The table below lists the density of states near the Fermi level and Fermi velocity of 9 crystals that contain arsenic, all calculated with AM05 in SIESTA 5.4.2. The geometries used here come from an earlier relaxation with PBEsol.

| crystal | structure | DOS within 0.2 eV of the Fermi level (states/eV per atom) | mean Fermi velocity (×10⁵ m/s) |
|---|---|---|---|
| GaSbAsN | Pmm2 | 0.234 | 5.89 |
| GaInAsN | Pmm2 | 0.231 | 5.26 |
| AlGaAsN | Pmm2 | 0.160 | 4.50 |
| In2AsN | P3m1 | 0.182 | 4.00 |
| Ta2AsP | P-6m2 | 0.157 | 3.30 |
| FeAs | zinc blende | 0.898 | 3.25 |
| FeAs | NiAs type | 0.951 | 3.19 |
| FeAs | rock salt | 1.552 | 2.86 |
| FeAs | P6_3/mmc | 1.363 | 2.29 |

There is a general tendency for the density of states near the Fermi level to be lower where the Fermi velocity is higher, with some exceptions. One pair that goes against the trend is GaSbAsN and Ta2AsP. The Fermi velocity is 5.89 ×10⁵ m/s for GaSbAsN and 3.30 ×10⁵ m/s for Ta2AsP, while the density of states near the Fermi level is 0.234 states/eV per atom and 0.157 states/eV per atom, so the density of states near the Fermi level of GaSbAsN is higher despite its higher Fermi velocity. The mean Fermi velocity is 5.22 ×10⁵ m/s over the 3 crystals that contain gallium and 3.15 ×10⁵ m/s over the others.